## Computed ionisation energy and minimum direct gap of single layers

The table below lists the ionisation energy and minimum direct gap of 11 single layers, all calculated with RPBE in GPAW.

| crystal | ionisation energy (eV) | minimum direct gap (eV) |
|---|---|---|
| BSb | 4.44 | 0.356 |
| WTe2 | 4.60 | 1.007 |
| Ga3P2N | 4.85 | 0.761 |
| BAs | 4.86 | 0.793 |
| BP | 5.08 | 0.950 |
| ZrSe2 | 5.62 | 1.181 |
| BN | 5.73 | 4.694 |
| HfSeS | 5.84 | 1.712 |
| ZrSeS | 5.89 | 1.317 |
| SnSe2 | 6.04 | 1.155 |
| GaClO | 8.04 | 1.479 |

Among the crystals listed, BN has the largest minimum direct gap, at 4.694 eV, while BSb has the smallest, at 0.356 eV. The minimum direct gaps and ionisation energies broadly follow each other: where the minimum direct gap is larger, the ionisation energy is mostly higher too. A case that does not fit is the comparison of BN (minimum direct gap 4.694 eV, ionisation energy 5.73 eV) with SnSe2 (minimum direct gap 1.155 eV, ionisation energy 6.04 eV), where the larger minimum direct gap is accompanied by a lower ionisation energy.